**A table of mean nearest-neighbour distance, minimum direct gap and formation energy for crystals of four elements**

Collected here are the mean nearest-neighbour distance, minimum direct gap and formation energy of 12 crystals of four elements, as obtained from PBE calculations in VASP. Derived from the formula alone, the mean atomic mass is not a calculated result.

| crystal | structure | mean nearest-neighbour distance (Å) | minimum direct gap (eV) | formation energy (eV/atom) | mean atomic mass (u) |
|---|---|---|---|---|---|
| PtSnSe2S2 | Imm2 | 2.490 | 0.678 | -0.3719 | 89.31 |
| Na2TaNbO6 | P4/m | 2.104 | 2.222 | -2.5973 | 41.58 |
| SiGe3Sn2N8 | C2/m | 1.975 | 0.625 | 0.0625 | 42.53 |
| MgTi2ZnO6 | R3 | 1.915 | 3.262 | -2.6916 | 28.14 |
| ZrHfSi2O8 | P-4m2 | 1.881 | 2.305 | -2.5877 | 37.82 |
| Cs2AgSbI6 | Fm-3m | 3.277 | 1.370 | -0.9457 | 125.69 |
| Ca2ZrTeO6 | C2/m | 2.161 | 2.090 | -2.5141 | 39.50 |
| LiAlSi2N4 | I-4 | 1.807 | 3.642 | -1.1870 | 18.27 |
| La3ScAl2O9 | P4/mmm | 2.077 | 2.973 | -3.3002 | 43.98 |
| Cs2LiLaBr6 | Fm-3m | 3.053 | 3.835 | -1.9568 | 89.11 |
| Y3Sc3AlN7 | R3m | 2.293 | 0.997 | -1.6322 | 37.62 |
| LiPtClO6 | P312 | 1.843 | 1.158 | -0.1766 | 37.05 |

- On the whole, a higher mean atomic mass goes with a larger mean nearest-neighbour distance in this table.
- SiGe3Sn2N8 and Y3Sc3AlN7 run against this tendency: the mean atomic mass of SiGe3Sn2N8 is higher (42.53 u against 37.62 u), yet its mean nearest-neighbour distance is smaller (1.975 Å against 2.293 Å).
- Cs2AgSbI6 has the largest mean nearest-neighbour distance in the table, 3.277 Å, and LiAlSi2N4 the smallest mean nearest-neighbour distance, 1.807 Å.